The table below collects the calculated lattice parameter a, formation energy and net spin moment per atom of 7 crystals of space group P1 that contain fluorine, obtained with PBE+U in VASP. Unlike the other columns, the mean atomic mass comes from the formula, not from the calculations.

| crystal | a (Å) | formation energy (eV/atom) | net moment per atom (μB) | mean atomic mass (u) |
|---|---|---|---|---|
| NaCrFeF6 | 4.89 | -2.92 | 0.481 | 27.20 |
| NaLi3V2F12 | 5.11 | -3.15 | 0.111 | 20.76 |
| NaLiVF6 | 5.03 | -3.15 | 0.111 | 21.65 |
| Li6V2MnF18 | 4.69 | -3.07 | 0.111 | 20.02 |
| Li3V2AgF12 | 5.15 | -2.94 | 0.111 | 25.48 |
| Fe3PdF8 | 5.25 | -2.26 | 0.000 | 35.49 |
| FeCo2F9 | 5.21 | -2.36 | 0.000 | 28.72 |

With 5.25 Å, Fe3PdF8 has the largest lattice parameter a in the table, and Li6V2MnF18 has the smallest, at 4.69 Å. As a rule, the lattice parameter a tends to be smaller where the net spin moment per atom is larger. One exception is NaCrFeF6: its net spin moment per atom is larger than that of Li6V2MnF18 (0.481 μB against 0.111 μB), yet its lattice parameter a, 4.89 Å, is larger than that of Li6V2MnF18, 4.69 Å.